Below are 8 crystals that contain indium with their band gaps, calculated with LAK using VASP. All structures had been relaxed with PBEsol before these calculations. The mean atomic mass is not a calculated result. It follows from the formula.

| crystal | band gap (eV) | mean atomic mass (u) |
|---|---|---|
| In5Au2Sb7 (R3m) | 0.0 | 130.03 |
| KIn9Co2 (P6/mmm) | 0.0 | 99.20 |
| GaIn2As3 (Cm) | 0.7 | 87.35 |
| GaIn4As3P2 (Imm2) | 1.0 | 81.57 |
| AlGaInAs3 (P3m1) | 1.0 | 72.72 |
| InN (rock salt) | 0.9 | 64.41 |
| Y2AlIn2N5 (R-3m) | 2.2 | 50.45 |
| Al2GaInP4 (Cm) | 2.2 | 45.30 |

Where the band gap is larger, the mean atomic mass is usually lower. GaIn4As3P2 and InN are an exception. GaIn4As3P2 has a larger band gap than InN (1.0 eV and 0.9 eV), but a higher mean atomic mass (81.57 u and 64.41 u). The 3 crystals that contain aluminium have a mean band gap of 1.8 eV, the rest one of 0.5 eV.